Calculated values of maximum zone-centre phonon frequency without LO shift and minimum optical phonon frequency, crystals that contain indium

Below are the maximum zone-centre phonon frequency without LO shift and minimum optical phonon frequency of 11 crystals that contain indium. All values come from PET-OMat-S calculations run in UPET.

```json
[
  {"crystal": "InAg2BiSb2 (R3m)", "max. phonon at Γ, no LO shift (cm⁻¹)": 113, "min. optical phonon at Γ (cm⁻¹)": 21.6},
  {"crystal": "InAg3 (P-3m1)", "max. phonon at Γ, no LO shift (cm⁻¹)": 154, "min. optical phonon at Γ (cm⁻¹)": 41.6},
  {"crystal": "Li2ScInI6 (Fm-3m)", "max. phonon at Γ, no LO shift (cm⁻¹)": 186, "min. optical phonon at Γ (cm⁻¹)": -134.3},
  {"crystal": "In2Au3Pd2Ge3 (P2/m)", "max. phonon at Γ, no LO shift (cm⁻¹)": 196, "min. optical phonon at Γ (cm⁻¹)": -25.3},
  {"crystal": "InNiAuSn (P3m1)", "max. phonon at Γ, no LO shift (cm⁻¹)": 214, "min. optical phonon at Γ (cm⁻¹)": 91.5},
  {"crystal": "Sr3Zr3In2C2 (P-4m2)", "max. phonon at Γ, no LO shift (cm⁻¹)": 539, "min. optical phonon at Γ (cm⁻¹)": -306.8},
  {"crystal": "In3BBiAs3 (Amm2)", "max. phonon at Γ, no LO shift (cm⁻¹)": 541, "min. optical phonon at Γ (cm⁻¹)": 17.9},
  {"crystal": "In3BN4 (R-3m)", "max. phonon at Γ, no LO shift (cm⁻¹)": 610, "min. optical phonon at Γ (cm⁻¹)": -613.1},
  {"crystal": "AlGa3InN5 (Cm)", "max. phonon at Γ, no LO shift (cm⁻¹)": 621, "min. optical phonon at Γ (cm⁻¹)": -68.2},
  {"crystal": "Sc4InBP6 (P3m1)", "max. phonon at Γ, no LO shift (cm⁻¹)": 664, "min. optical phonon at Γ (cm⁻¹)": -180.1},
  {"crystal": "Al3InN4 (Pm-3m)", "max. phonon at Γ, no LO shift (cm⁻¹)": 728, "min. optical phonon at Γ (cm⁻¹)": 168.1}
]
```

No consistent trend links the maximum zone-centre phonon frequency without LO shift to the minimum optical phonon frequency across these crystals. With maximum zone-centre phonon frequency without LO shift values of 539 cm⁻¹ and 541 cm⁻¹, Sr3Zr3In2C2 and In3BBiAs3 are close in maximum zone-centre phonon frequency without LO shift. Their minimum optical phonon frequency values, −306.8 cm⁻¹ and 17.9 cm⁻¹, are not. Negative phonon frequencies in the table correspond to imaginary modes. They mark the structure as unstable in the form considered here.